# Table of Fermi velocity, net spin moment per atom and lattice parameter a: crystals of space group Pmmm that contain platinum

The following table holds 14 crystals of space group Pmmm that contain platinum together with their Fermi velocity, net spin moment per atom and lattice parameter a, all calculated by me with PBEsol in GPAW.

| crystal | mean Fermi velocity (×10⁵ m/s) | net moment per atom (μB) | a (Å) |
|---|---|---|---|
| AlCoNiPt | 2.338 | 0.43 | 3.62 |
| CoCu2Pt | 2.612 | 0.51 | 2.65 |
| AlCo2Pt | 2.313 | 0.62 | 2.65 |
| CoNiCuPt | 2.318 | 0.70 | 3.59 |
| CoNiPdPt | 2.643 | 0.84 | 3.59 |
| FePd2Pt | 3.241 | 0.99 | 2.71 |
| FeNiPt2 | 3.136 | 1.03 | 2.68 |
| MnCoNiPt | 2.549 | 1.08 | 3.59 |
| Co2NiPt | 2.877 | 1.15 | 2.58 |
| MnNiPdPt | 3.083 | 1.16 | 3.66 |
| FeCoPtRh | 2.905 | 1.31 | 3.64 |
| FeCoPt2 | 3.079 | 1.38 | 2.68 |
| Fe2PdPt | 4.482 | 1.62 | 2.68 |
| Mn2NiPt | 3.931 | 2.16 | 2.85 |

In this table I find no clear relation between the net spin moment per atom and the lattice parameter a.